## Calculated elastic constant C44, bulk modulus and volume per atom of crystals that contain rhodium

This table covers 12 crystals that contain rhodium. The columns give elastic constant C44, bulk modulus and volume per atom, calculated with LDA in GPAW 26.7.0. The mean atomic mass is not a calculated result. It follows from the formula.

| crystal | structure | C44 (GPa) | mean atomic mass (u) | bulk modulus (GPa) | volume per atom (Å³) |
|---|---|---|---|---|---|
| NbCo2Rh | P4/mmm | 197.00 | 78.42 | 286 | 12.20 |
| FeRh | CsCl type | 120.95 | 79.38 | 218 | 12.65 |
| Al2CuRh | P4/mmm | 112.12 | 55.10 | 176 | 12.76 |
| AlRh | CsCl type | 118.86 | 64.95 | 222 | 12.93 |
| VRh3 | Cu3Au type | 227.35 | 89.92 | 303 | 13.01 |
| Al3Rh | Cu3Au type | 51.22 | 45.96 | 154 | 13.92 |
| TaRh3 | Cu3Au type | 217.09 | 122.42 | 308 | 13.99 |
| Al3Rh | P-6m2 | 13.93 | 45.96 | 114 | 14.86 |
| NbRh | P4/mmm | 124.77 | 97.91 | 257 | 15.00 |
| ScRhSe | half-Heusler | 47.45 | 75.61 | 136 | 17.67 |
| HfRhAs | half-Heusler | 76.26 | 118.77 | 178 | 17.78 |
| ZrRhAs | half-Heusler | 76.32 | 89.69 | 172 | 17.95 |

The bulk modulus is highest for TaRh3 (308 GPa) and lowest for Al3Rh (P-6m2) (114 GPa). A higher elastic constant C44 mostly goes with a higher bulk modulus. FeRh and AlRh break the trend. The elastic constant C44 is higher for FeRh (120.95 GPa) than for AlRh (118.86 GPa). The bulk modulus is lower for FeRh (218 GPa) than for AlRh (222 GPa). Split the table by whether the crystals contain aluminium. The 4 that do have a mean bulk modulus of 166 GPa. The others have a mean of 232 GPa.